Here are 13 sheets that contain platinum, each with its mean nearest-neighbour distance and band gap as calculated with PBEsol in CP2K.

```
crystal       mean nearest-neighbour distance (Å)  band gap (eV)
Pt2Sn2Se5S3                                  2.49          0.780
PtS2                                         2.38          1.826
PtSnSe4                                      2.56          0.818
Pt2Sn2Se7S                                   2.52          0.802
PdPtAsI                                      2.55          0.000
TaPtSeS3                                     2.42          0.000
Ta2PtSe4S2                                   2.47          0.000
PtMoSe4                                      2.54          0.000
HfPtSe4                                      2.57          0.166
HfPtTe2S2                                    2.53          0.000
PtSnSeS3                                     2.45          1.041
PtTe2                                        2.70          0.711
Ta4PdPtSe8S4                                 2.47          0.000
```

The mean nearest-neighbour distance does not follow the band gap in any clear way. By mean nearest-neighbour distance, PtTe2 comes out on top with 2.70 Å and PtS2 at the bottom with 2.38 Å.